Tin-doped crystals: distance to the site's neighbours, density of states near the Fermi level and substitution energy

The distance to the site's neighbours, density of states near the Fermi level and substitution energy in this table were calculated for 9 tin-doped crystals with PBE. The calculations were run in VASP 6.6.1.

| crystal | crystal structure | defect | mean distance to neighbours (Å) | DOS within 0.4 eV of the Fermi level (states/eV per atom) | substitution energy (eV) |
|---|---|---|---|---|---|
| Nb3Ga | Pm-3n | Sn-doped, cell of 32 atoms | 2.96 | 1.26 | 0.19 |
| Ta | bcc | Sn-doped, cell of 32 atoms | 2.94 | 1.20 | 0.05 |
| Al10WMo | P312 | Sn-doped, cell of 36 atoms | 2.86 | 0.20 | 1.17 |
| Nb4FeSi | P4/mcc | Sn-doped, cell of 24 atoms | 2.79 | 1.01 | 2.14 |
| GaInSbAs | R3m | Sn-doped, cell of 28 atoms | 2.78 | 0.17 | 0.66 |
| GaInPt | half-Heusler | Sn-doped, cell of 24 atoms | 2.76 | 0.45 | 0.09 |
| Cu8SbAs3 | Amm2 | Sn-doped, cell of 24 atoms | 2.75 | 0.32 | 0.04 |
| PdSbS | P2_13 | Sn-doped, cell of 24 atoms | 2.66 | 0.40 | -0.20 |
| Cu3AsSe4 | I-42m | Sn-doped, cell of 32 atoms | 2.61 | 0.45 | -1.04 |

Sn-doped Nb3Ga shows the largest distance to the site's neighbours in the table (2.96 Å), while the smallest belongs to Sn-doped Cu3AsSe4 (2.61 Å). The distance to the site's neighbours and the substitution energy tend to rise together: a larger distance to the site's neighbours usually comes with a higher substitution energy.

For Sn-doped Nb3Ga (distance to the site's neighbours 2.96 Å, substitution energy 0.19 eV) and Sn-doped Nb4FeSi (distance to the site's neighbours 2.79 Å, substitution energy 2.14 eV), the tendency fails: the larger distance to the site's neighbours belongs to Sn-doped Nb3Ga, yet its substitution energy is lower. A further case of this kind is Sn-doped Ta compared with Sn-doped GaInSbAs. Although Sn-doped Ta has the larger distance to the site's neighbours of the two, at 2.94 Å against 2.78 Å, its substitution energy is lower, at 0.05 eV against 0.66 eV.